## Summary of band gap, effective hole mass and effective electron mass in crystals that contain selenium

For 9 crystals that contain selenium, we calculated the band gap, effective hole mass and effective electron mass with AM05, using Quantum ESPRESSO, and collect the results here. Prior to these calculations, each structure was relaxed using PBEsol.

```
crystal     structure  band gap (eV)  hole mass (mₑ)  electron mass (mₑ)
Cd5Te4Se          R3m          0.409           0.139                0.06
Cd3Se2S         I-4m2          0.654           0.196                0.07
LiAsSe2            Cm          0.382           0.256                0.09
Zn5Te4Se          R3m          0.732           0.196                0.10
NaLiAs2Se4         Cm          0.543           0.444                0.12
ZnBeCdSe3        P3m1          1.111           0.312                0.12
CaZnCdSe3        P3m1          0.963           0.496                0.12
ZrHfSe2O2        Pmm2          0.700           0.447                0.23
GaTlTeSe       P4/mbm          0.433           0.442                0.41
```

Broadly, a larger effective electron mass goes with a larger effective hole mass in this set. Despite an effective electron mass of 0.41 mₑ, larger than the 0.12 mₑ of CaZnCdSe3, GaTlTeSe has an effective hole mass of 0.442 mₑ, which is smaller than the 0.496 mₑ of CaZnCdSe3. Of all entries, GaTlTeSe has the largest effective electron mass, at 0.41 mₑ, and Cd5Te4Se the smallest, at 0.06 mₑ.